For a first look at crystals of space group P-42m, the table shows the Young's modulus and lattice parameter a of 11 of them, as calculated with PET-OMat-S+D3(BJ) in UPET 0.3.1.

| crystal | Young's modulus (GPa) | a (Å) |
|---|---|---|
| CdHg3I8 | 16 | 6.264 |
| Cd4Te2SeS | 35 | 6.267 |
| Cd4TeSe2S | 36 | 6.156 |
| In4Sb2AsP | 58 | 6.276 |
| In4SbAs2P | 64 | 6.175 |
| Zn4Te2SeS | 64 | 5.819 |
| Zn4TeSe2S | 70 | 5.699 |
| Ga5CuS8 | 82 | 5.166 |
| Al4Sb2AsP | 88 | 5.846 |
| Al4SbAs2P | 93 | 5.737 |
| AlGa2BN4 | 349 | 4.261 |

The lattice parameter a and the Young's modulus tend to move in opposite directions: where the lattice parameter a is larger, the Young's modulus is mostly lower. The trend is not followed by In4Sb2AsP and CdHg3I8. The lattice parameter a of In4Sb2AsP is larger (6.276 Å, against 6.264 Å for CdHg3I8), while the Young's modulus of In4Sb2AsP, at 58 GPa, is higher than the 16 GPa of CdHg3I8. A further exception shows up when we compare Al4Sb2AsP with Zn4TeSe2S. Even though Al4Sb2AsP has the larger lattice parameter a of the two (5.846 Å versus 5.699 Å), the Young's modulus of Al4Sb2AsP is higher, with 88 GPa while Zn4TeSe2S reaches 70 GPa.